All values of density and volume per atom in the table refer to 14 elemental crystals and were computed with the unnamed code at the PBE level.

| crystal | density (g/cm³) | volume per atom (Å³) |
|---|---|---|
| B (Ccce) | 2.6 | 6.8 |
| F (bcc) | 3.1 | 10.2 |
| F (fcc) | 3.1 | 10.2 |
| Al (P2/m) | 2.7 | 16.9 |
| Ti (Fmmm) | 4.3 | 18.7 |
| Si (P-6m2) | 2.5 | 18.8 |
| Au (Fmmm) | 17.4 | 18.8 |
| As (Fddd) | 4.9 | 25.1 |
| Zr (P4/mmm) | 5.8 | 26.0 |
| Na (P2_1/c) | 1.0 | 36.7 |
| Br (P-62c) | 3.5 | 37.8 |
| Tl (Fd-3m) | 6.8 | 49.7 |
| K (I4/mmm) | 0.9 | 73.6 |
| Rb (P-6m2) | 1.6 | 91.3 |

The data do not reveal a clear dependence of the volume per atom on the density. We obtain the density by dividing the mean atomic mass by the volume per atom. In units of u and Å³, the result is multiplied by 1.6605 to express it in g/cm³.